# Computed distance to the site's neighbours, maximum gap near the Fermi level, change in volume per atom and maximum atomic spin moment of point defects in crystals that contain titanium

The following 7 point defects in crystals that contain titanium were calculated with PBEsol in VASP 6.6.1, and the table reports their distance to the site's neighbours, maximum gap near the Fermi level, change in volume per atom and maximum atomic spin moment.

| crystal | crystal structure | defect | mean distance to neighbours (Å) | max. gap near the Fermi level (eV) | change in volume (%) | max. spin moment of an atom (μB) |
|---|---|---|---|---|---|---|
| TiSiC2 | P3m1 | N-doped, −1.5% biaxial strain in the (0001) plane, cell of 32 atoms | 1.9390 | 0.94 | −0.458 | 0.1 |
| SrLiTiH6 | F-43m | Pt-doped, cell of 36 atoms | 1.6441 | 1.59 | −1.447 | 1.0 |
| ZrTiPb2O6 | Amm2 | 16.7% N | 2.1334 | 1.81 | 1.789 | 0.5 |
| TiO2 | Pbcn | 12.5% Ga | 1.9913 | 2.40 | 0.395 | 0.1 |
| Zr2TiGeO8 | Cm | 6.25% N | 2.1115 | 2.23 | 1.679 | 0.5 |
| BaSrTi2O6 | I4mm | 8.33% N | 2.0076 | 0.90 | 0.670 | 0.5 |
| HfTi3O8 | Cm | 12.5% N | 1.9245 | 0.69 | 1.574 | 0.5 |

In general, the distance to the site's neighbours rises with the change in volume per atom, though not in every case. HfTi3O8 with 12.5% N and TiO2 with 12.5% Ga run counter to this tendency. HfTi3O8 with 12.5% N has the larger change in volume per atom of the two, 1.574 % against 0.395 %, but a smaller distance to the site's neighbours, 1.9245 Å against 1.9913 Å. The distance to the site's neighbours is largest for ZrTiPb2O6 with 16.7% N and smallest for Pt-doped SrLiTiH6, with values of 2.1334 Å and 1.6441 Å respectively.